The table below lists effective electron mass and formation energy for 17 crystals of space group R3. All values were calculated with r2SCAN+D3(BJ) in the unnamed plane-wave code.

```
crystal         electron mass (mₑ)  formation energy (eV/atom)
Na2Li2TaNb3O12               1.481                     -2.8115
Mg2HfSiO6                    0.769                     -3.1888
Hf3SeS5                      0.597                     -1.8349
YAl3O6                       0.478                     -3.4157
Mg2SiSnO6                    0.408                     -2.6565
Mg2SiGeSe6                   0.356                     -0.6714
CaMgSn2O6                    0.342                     -2.4474
Al7As6P                      0.314                     -0.6215
ScGaIn2O6                    0.306                     -2.4047
Zn2SiSnO6                    0.287                     -2.0531
AlGaIn2O6                    0.255                     -2.2347
Cd2SiSnO6                    0.251                     -1.9422
Mg6Se5S                      0.227                     -1.5054
Sc3Ga2InN6                   0.221                     -1.1903
Zn6Se5S                      0.142                     -0.8536
Zn2SiGeSe6                   0.095                     -0.3858
Ga7As6P                      0.068                     -0.4558
```

Crystals with a larger effective electron mass mostly have a lower formation energy. It is a tendency, not a strict rule. Mg2SiGeSe6 and AlGaIn2O6 go against this. Mg2SiGeSe6 has the larger effective electron mass, 0.356 mₑ against 0.255 mₑ. Yet its formation energy is higher, -0.6714 eV/atom against -2.2347 eV/atom. The largest effective electron mass belongs to Na2Li2TaNb3O12, with 1.481 mₑ. The smallest belongs to Ga7As6P, with 0.068 mₑ.

Whether every crystal here can be made is a separate question. These calculations do not answer it, and some of the crystals exist only on paper.